This report covers 8 films with (100) faces that contain oxygen. Their ionisation energy, electron affinity and band gap were obtained from r2SCAN calculations carried out with VASP. Before these calculations, the structures had already been relaxed with PBEsol.

| crystal | crystal structure | film | ionisation energy (eV) | electron affinity (eV) | band gap (eV) |
|---|---|---|---|---|---|
| HfO2(100) | P4_2/nmc | 7.1 Å | 6.0 | 1.81 | 4.2 |
| MgGeO3(100) | C2/m | 6.2 Å | 8.3 | 4.05 | 4.2 |
| ZrO2(100) | Pca2_1 | 7.9 Å | 7.6 | 3.58 | 4.1 |
| GaPO4(100) | I-4 | 4.9 Å | 8.6 | 4.98 | 3.6 |
| Li2CdSiO4(100) | C2/m | 9.6 Å | 3.1 | 0.57 | 2.5 |
| Zn2GeSn2O8(100) | C2/m | 10.4 Å | 7.6 | 5.13 | 2.4 |
| SnO2(100) | – | 11 Å, O at the surface | 7.6 | 6.42 | 1.1 |
| AlIn2Cu3O6(100) | – | 14 Å, O at the surface | 5.9 | 5.45 | 0.4 |

There is a tendency in the table: a larger electron affinity mostly comes with a smaller band gap. The tendency does not hold for MgGeO3(100) and Li2CdSiO4(100). The electron affinity of MgGeO3(100) is larger, 4.05 eV compared with 0.57 eV, but its band gap, 4.2 eV, is larger than that of Li2CdSiO4(100), 2.5 eV.